### Calculated Poisson's ratio, c-axis product of resistivity and mean free path and density of states near the Fermi level for crystals that contain palladium

Below are the Poisson's ratio, c-axis product of resistivity and mean free path and density of states near the Fermi level of 13 crystals that contain palladium. All values were calculated with PBEsol using VASP.

```
crystal,structure,Poisson's ratio,c-axis product of resistivity and mean free path (×10⁻¹⁶ Ω m²),DOS within 0.2 eV of the Fermi level (states/eV per atom)
PdRh,P4/mmm,0.32,3.688,1.77
ZnPd,P4/mmm,0.35,7.223,0.21
YPd2Si2,I4/mmm,0.32,7.441,0.50
CuPd,CsCl type,0.37,8.939,1.00
CaPd2As2,I4/mmm,0.36,10.306,0.36
GaAuPdSn,P3m1,0.43,10.719,0.42
SrCuPdGe2,I-4m2,0.32,10.798,0.47
PdBi,NiAs type,0.39,10.896,0.48
SrPd2As2,I4/mmm,0.32,11.060,0.38
CaPd2Ge2,I4/mmm,0.36,11.624,0.52
CaPd2Si2,I4/mmm,0.33,11.676,0.53
Ti3Pd2,I4/mmm,0.34,17.697,1.18
InPd2Sb,P-6m2,0.39,18.721,0.49
```

The c-axis product of resistivity and mean free path and the Poisson's ratio don't seem to be connected in any clear way here.